### Crystals that contain carbon compared by formation energies

Here are 12 crystals that contain carbon. Their formation energies were calculated with PBE in SIESTA 5.4.2. Mean atomic masses are from the formulas, not from the runs.

```
crystal	formation energy (eV/atom)	mean atomic mass (u)
Li3PbC2 (Imm2)	0.5471	42.01
NbW3CN3 (P3m1)	-0.4861	87.31
HfC (zinc blende)	-0.3633	95.25
TaNbC2 (Pmma)	-0.5652	74.47
Zr4AlC3 (P6_3/mmc)	-0.8582	53.49
TiRu3CN3 (P3m1)	0.0335	50.64
HfTa4NbC6 (Cmmm)	-0.7410	88.94
HfNbC2 (Fd-3m)	-0.8586	73.85
Ta3V2C5 (C2/m)	-0.5953	70.48
Nb2CN (Fd-3m)	-0.9543	52.96
NbMoSiC (P3m1)	-0.2121	57.24
HfTa2Mo2C5 (C2/m)	-0.4881	79.23
```

There is no clear relation between the mean atomic mass and the formation energy in this table.